## Films with (11-20) faces: computed electron affinity and minimum direct gap

The following table holds the electron affinity and minimum direct gap of 7 films with (11-20) faces. All values come from calculations with PBE in Quantum ESPRESSO.

```
crystal         crystal structure             film  electron affinity (eV)  minimum direct gap (eV)
ScInN2(11-20)                R-3m            6.6 Å                     4.0                     0.37
InAs(11-20)              wurtzite            6.5 Å                     4.1                     1.14
Si5Sn(11-20)                 P3m1  6.0 Å, H-capped                     3.4                     1.48
GaP(11-20)               wurtzite            9.7 Å                     3.9                     1.85
CdPbSeS(11-20)                R3m            4.1 Å                     3.2                     2.28
LiO(11-20)               P6_3/mmc            6.3 Å                     2.1                     2.36
Cs2HF(11-20)                 R-3m            8.8 Å                     0.8                     2.36
```

The minimum direct gap and the electron affinity tend to run in opposite directions: where the minimum direct gap is larger, the electron affinity is usually smaller. InAs(11-20) departs from this tendency. Its minimum direct gap is larger than that of ScInN2(11-20) (1.14 eV against 0.37 eV), but its electron affinity is larger (4.1 eV against 4.0 eV). The electron affinity spans from 0.8 eV for Cs2HF(11-20) to 4.1 eV for InAs(11-20).